Results for crystals of space group P3m1: density of states near the Fermi level, mean nearest-neighbour distance and density

For 9 crystals of space group P3m1 I calculated the density of states near the Fermi level, mean nearest-neighbour distance and density with PBE+D3(BJ), using GPAW, and the following table sets out the results. The column with the mean atomic mass needs no calculation, since the formula already fixes it.

| crystal | DOS within 0.2 eV of the Fermi level (states/eV per atom) | mean atomic mass (u) | mean nearest-neighbour distance (Å) | density (g/cm³) |
|---|---|---|---|---|
| TaWSe3S | 0.439 | 106 | 2.52 | 8.8 |
| ReWTe2Se2 | 0.515 | 131 | 2.59 | 10.1 |
| NbWSeS3 | 0.459 | 75 | 2.46 | 6.7 |
| VInTe3 | 0.639 | 110 | 2.77 | 6.2 |
| InB3P2N2 | 0.285 | 30 | 1.87 | 3.9 |
| TaWTe2Se2 | 0.544 | 130 | 2.65 | 9.6 |
| NbPtTe2Se2 | 0.555 | 117 | 2.63 | 8.6 |
| VSnSe4 | 0.423 | 81 | 2.61 | 6.0 |
| VSnSe2S2 | 0.392 | 65 | 2.52 | 5.1 |

If we sort the table by mean nearest-neighbour distance, InB3P2N2 comes at one end with 1.87 Å and VInTe3 at the other with 2.77 Å. Broadly, I see mean nearest-neighbour distance and density of states near the Fermi level rising and falling together here, in the sense that a larger mean nearest-neighbour distance tends to come with a higher density of states near the Fermi level. Not every pair fits. For VSnSe4 and NbWSeS3 the mean nearest-neighbour distance is 2.61 Å and 2.46 Å, the density of states near the Fermi level 0.423 states/eV per atom and 0.459 states/eV per atom, so VSnSe4 has the lower density of states near the Fermi level in spite of its larger mean nearest-neighbour distance.